## A look at the band gaps of crystals of space group R-3m

Using the unnamed code and LDA, I worked out the band gaps of 14 crystals of space group R-3m. The results are gathered in the table. No calculation lies behind the mean atomic mass. The formula fixes it.

```
crystal    band gap (eV)  mean atomic mass (u)
Tl2O                0.33                141.59
Si                  0.00                 28.09
CrN                 0.00                 33.00
Mo2N                0.00                 68.64
MgO                 4.37                 20.15
MgZnO2              2.88                 30.42
Al4C3               1.31                 20.57
Cs2O                1.30                 93.94
Ba2CuO2Br           2.19                 75.02
Bi2Se3              0.03                130.97
Cs                  0.00                132.91
RbCaH3              0.00                 25.71
MnCl2               0.87                 41.95
CsH                 1.67                 66.96
```

In this table I find no clear connection between the band gap and the mean atomic mass. With a band gap of 1.31 eV for Al4C3 and 1.30 eV for Cs2O, the two are nearly alike in that respect. Their mean atomic masses, 20.57 u and 93.94 u, are not.

Band gaps from LDA tend to fall below the measured ones.